The table lists the calculated volume per atom and transverse speed of sound of 12 crystals of space group Pm-3m, obtained at the PBEsol level with GPAW.

<table>
<tr><th>crystal</th><th>volume per atom (Å³)</th><th>transverse speed of sound (km/s)</th></tr>
<tr><td>Cs3AgCl4</td><td>36.24</td><td>1.398</td></tr>
<tr><td>Ba3GeS4</td><td>29.49</td><td>2.444</td></tr>
<tr><td>Sr3SbN</td><td>27.17</td><td>2.908</td></tr>
<tr><td>Lu3InP</td><td>25.47</td><td>2.297</td></tr>
<tr><td>Cd3PbS4</td><td>21.03</td><td>2.248</td></tr>
<tr><td>Cd3SnS4</td><td>20.41</td><td>2.441</td></tr>
<tr><td>Ge4SeS3</td><td>19.63</td><td>3.283</td></tr>
<tr><td>Sc3PbC</td><td>18.27</td><td>3.611</td></tr>
<tr><td>Ca4SeO3</td><td>17.16</td><td>4.072</td></tr>
<tr><td>Ca3CdO4</td><td>13.40</td><td>3.997</td></tr>
<tr><td>ZnCo3C</td><td>10.10</td><td>3.875</td></tr>
<tr><td>LuTi3H8</td><td>7.69</td><td>2.616</td></tr>
</table>

The largest volume per atom belonged to Cs3AgCl4 (36.24 Å³), the smallest to LuTi3H8 (7.69 Å³). Where the volume per atom was larger, the transverse speed of sound was usually lower. A counterexample came from Ba3GeS4 and Cd3PbS4: with 29.49 Å³ the volume per atom of Ba3GeS4 was larger than the 21.03 Å³ of Cd3PbS4, but its transverse speed of sound of 2.444 km/s was higher than 2.248 km/s. The expected order also failed to hold for Sr3SbN and Cd3SnS4. It was Sr3SbN that had the larger volume per atom, 27.17 Å³ against 20.41 Å³, but the transverse speed of sound of Sr3SbN was higher, 2.908 km/s against 2.441 km/s for Cd3SnS4.